### Calculated lattice parameter a and elastic constant C44 of crystals with the zinc-blende structure

Using VASP 6.6.1 with PBE, we calculated the lattice parameter a and elastic constant C44 of 11 crystals with the zinc-blende structure. Here are the numbers.

```
crystal  a (Å)  C44 (GPa)
ZrC       5.09      53.10
ScN       4.89      69.79
InN       5.05      77.94
HfC       5.04      58.78
MgTe      6.51      17.39
SiC       4.38     240.54
AlSb      6.23      36.34
TiC       4.73      59.13
InP       5.96      41.54
HgS       6.00      24.21
GaSb      6.22      35.84
```

- For the elastic constant C44, the range runs from 17.39 GPa for MgTe up to 240.54 GPa for SiC.
- As a rule of thumb for this table, the larger the lattice parameter a, the lower the elastic constant C44, although the trend is not strict.
- For InN against TiC it works the other way: the larger lattice parameter a belongs to InN (5.05 Å against 4.73 Å), but the elastic constant C44 of InN is higher (77.94 GPa against 59.13 GPa).
- AlSb is another exception: its lattice parameter a is larger than that of HgS (6.23 Å against 6.00 Å), yet its elastic constant C44 is higher (36.34 GPa against 24.21 GPa).